Calculated volume per atom and minimum direct gap of crystals that contain sulfur

Using LDA in VASP, we obtain the volume per atom and minimum direct gap of 19 crystals that contain sulfur. The table below lists the results.

```
crystal      structure  volume per atom (Å³)  minimum direct gap (eV)
Mg2ZnSeS2           Cm                21.852                      2.4
BaS           P6_3/mmc                37.331                      2.4
K2S           P6_3/mmc                25.847                      2.3
BaS          rock salt                31.350                      1.9
K2PtS2            Immm                22.557                      1.8
SnS2         CdI2 type                21.727                      1.6
LiBS2             P3m1                14.335                      1.3
W4Se5S3             Pm                18.677                      1.2
Na3LiS4           P3m1                19.233                      1.1
FeRuS4            P2/m                13.851                      1.0
ThSO            P4/nmm                17.065                      0.8
ZrTiCd2S2O4       I4mm                15.443                      0.8
ZrS2            P2_1/c                19.460                      0.8
Bi2TeSeS           R3m                28.045                      0.7
Cd3SeS2           P3m1                25.108                      0.6
ZnCd2Te2S         Imm2                27.781                      0.5
In4SeS5             C2                22.019                      0.3
HfS2             Fd-3m                21.372                      0.2
BeCd3Hg3S7         R3m                22.916                      0.2
```

BaS (P6_3/mmc) has the largest volume per atom in the table, 37.331 Å³, and FeRuS4 has the smallest, 13.851 Å³. The table shows no clear relation between the minimum direct gap and the volume per atom.